The table covers 9 crystals of space group C2. Its columns give the lattice parameter c and volume per atom. Every value comes from a calculation with PBEsol in the unnamed code.

| crystal | c (Å) | volume per atom (Å³) |
|---|---|---|
| Zn2Sn2SbP3 | 5.79 | 24.20 |
| KInP2S7 | 6.33 | 24.81 |
| Si2SnO6 | 5.68 | 14.12 |
| Na2BiSbO4 | 5.74 | 15.17 |
| Zn2Si2Sb3As | 5.91 | 25.51 |
| ZrTiN2 | 5.37 | 10.62 |
| K2BiSbO4 | 5.80 | 18.60 |
| Cs2BiSbO4 | 5.79 | 23.63 |
| Zn2Sn2Sb3P | 6.10 | 28.56 |

Crystals with a larger lattice parameter c mostly have a larger volume per atom as well. K2BiSbO4 is an exception. Its lattice parameter c is larger than that of Zn2Sn2SbP3, 5.80 Å against 5.79 Å. Yet its volume per atom is smaller, 18.60 Å³ against 24.20 Å³. The volume per atom ranges from 10.62 Å³ for ZrTiN2 to 28.56 Å³ for Zn2Sn2Sb3P.